Shear modulus, bulk modulus and density of states near the Fermi level in a set of crystals of space group Pm-3m

We list 11 crystals of space group Pm-3m in the table below. Each row shows the shear modulus, bulk modulus and density of states near the Fermi level of one crystal. These values were computed with PBE in VASP 6.6.1.

| crystal | shear modulus (GPa) | bulk modulus (GPa) | DOS within 0.2 eV of the Fermi level (states/eV per atom) |
|---|---|---|---|
| Li3TlTe3 | 9.75 | 27 | 0.43 |
| GaBi3Br3 | 9.01 | 37 | 0.43 |
| Te | 11.69 | 50 | 0.58 |
| Sc3PbB | 66.05 | 79 | 0.27 |
| Ti3AlSi | 49.60 | 93 | 0.85 |
| PdCu3N | 59.71 | 161 | 0.11 |
| MgNi3C | 58.03 | 174 | 0.88 |
| Co3PbC | 75.21 | 181 | 0.77 |
| Hf4C3N | 193.95 | 250 | 0.18 |
| ZrHf3N4 | 155.08 | 266 | 0.32 |
| V4CN3 | 171.63 | 314 | 0.78 |

Where the shear modulus is higher, the bulk modulus is usually higher too. Sc3PbB and MgNi3C go against this tendency. The shear modulus of Sc3PbB is higher, at 66.05 GPa against 58.03 GPa. Yet its bulk modulus is lower, at 79 GPa against 174 GPa. Among these crystals, the shear modulus is highest for Hf4C3N (193.95 GPa). It is lowest for GaBi3Br3 (9.01 GPa). Consider the 4 crystals that contain nitrogen. Their shear modulus has a mean of 145.09 GPa. The other crystals have a mean shear modulus of 39.91 GPa.